The table lists the formation energy and lattice parameter a of 7 crystals of space group P6_322 that contain nitrogen, calculated with PET-OMat-S in UPET 0.3.1.

```
crystal  formation energy (eV/atom)   a (Å)
Zr3N                        −0.9893  5.6556
ZrMo2N3                     −0.7879  5.0860
Mo3N                        −0.2526  5.0898
W3N                         −0.0609  5.1421
Ni3N                         0.0132  4.6053
Co3N                         0.0515  4.5365
Zr3C2N                      −1.0774  5.7024
```

Of all entries, Zr3C2N has the largest lattice parameter a, 5.7024 Å, and Co3N the smallest, 4.5365 Å. Most crystals with a larger lattice parameter a show a lower formation energy, although the pattern is not strict.

Against this tendency, W3N combines a larger lattice parameter a than ZrMo2N3 (5.1421 Å against 5.0860 Å) with a formation energy that is higher (−0.0609 eV/atom against −0.7879 eV/atom). ZrMo2N3 and Mo3N have nearly the same lattice parameter a, 5.0860 Å and 5.0898 Å, but clearly different formation energy: −0.7879 eV/atom against −0.2526 eV/atom.